## Crystals of space group P6_3/mmc: bulk moduli

This table holds calculated values of the bulk moduli for 8 crystals of space group P6_3/mmc. The calculations were done in the unnamed code at the PBEsol level. Unlike the other columns, the mean atomic mass needs no calculation of the crystal. The formula fixes it.

| crystal | bulk modulus (GPa) | mean atomic mass (u) |
|---|---|---|
| Ge | 68 | 72.63 |
| CuAu3 | 171 | 163.61 |
| PdTe | 116 | 117.01 |
| WRu3 | 340 | 121.76 |
| WRe3 | 366 | 185.62 |
| Sc2AlC | 92 | 32.23 |
| SnAu | 89 | 157.84 |
| Mg2Sn | 46 | 55.77 |

- WRe3 has the highest bulk modulus of the table, 366 GPa. At the other end is Mg2Sn, with 46 GPa.
- There is a general tendency for the mean atomic mass to be higher in crystals whose bulk modulus is higher.
- Not every pair follows this. Although PdTe has a higher bulk modulus than SnAu (116 GPa against 89 GPa), its mean atomic mass is lower (117.01 u against 157.84 u).
- We see the same kind of departure when comparing Sc2AlC with Ge. Here Sc2AlC has the higher bulk modulus, 92 GPa as opposed to 68 GPa, and yet its mean atomic mass (32.23 u) is lower than that of Ge (72.63 u).